For each of 13 films that contain gallium, the following table gives the mean nearest-neighbour distance and surface energy as calculated with MACE-MPA-0 in MACE 0.3.16.

| crystal | crystal structure | film | mean nearest-neighbour distance (Å) | surface energy (J/m²) |
|---|---|---|---|---|
| GaIn3Te2Se2(100) | C2 | 8.2 Å | 2.6789 | 0.09 |
| GaCuTeSe(010) | Cc | 4.2 Å | 2.4278 | 0.29 |
| GaInSbAs(11-20) | P3m1 | 6.5 Å | 2.5484 | 0.40 |
| GaInSbP(11-20) | P3m1 | 4.2 Å | 2.4560 | 0.40 |
| GaInP2(11-20) | P3m1 | 4.0 Å | 2.3620 | 0.48 |
| Ga2InSbP2(100) | I-4m2 | 6.2 Å | 2.4584 | 0.53 |
| AlGaPN(11-20) | P3m1 | 7.0 Å | 1.9828 | 0.53 |
| Ga2AsP(100) | Pmn2_1 | 7.9 Å | 2.3775 | 0.63 |
| LuGa3(111) | Cu3Au type | 9.6 Å | 2.8831 | 0.89 |
| AlGa3In2N6(10-10) | P31m | 14.8 Å | 1.9515 | 1.37 |
| Ga2InN3(010) | Imm2 | 15.0 Å | 1.9679 | 1.45 |
| AlGaO3(10-11) | R-3 | 16.3 Å | 1.8602 | 1.62 |
| Ga2SiGeO7(010) | Cm | 4.1 Å | 1.7853 | 1.67 |

Among these crystals, LuGa3(111) has the largest mean nearest-neighbour distance, 2.8831 Å, and Ga2SiGeO7(010) the smallest mean nearest-neighbour distance, 1.7853 Å. There is a general tendency for the surface energy to be lower where the mean nearest-neighbour distance is larger. An exception is LuGa3(111): its mean nearest-neighbour distance (2.8831 Å) is larger than that of GaCuTeSe(010) (2.4278 Å), yet its surface energy, 0.89 J/m², is higher than that of GaCuTeSe(010) (0.29 J/m²).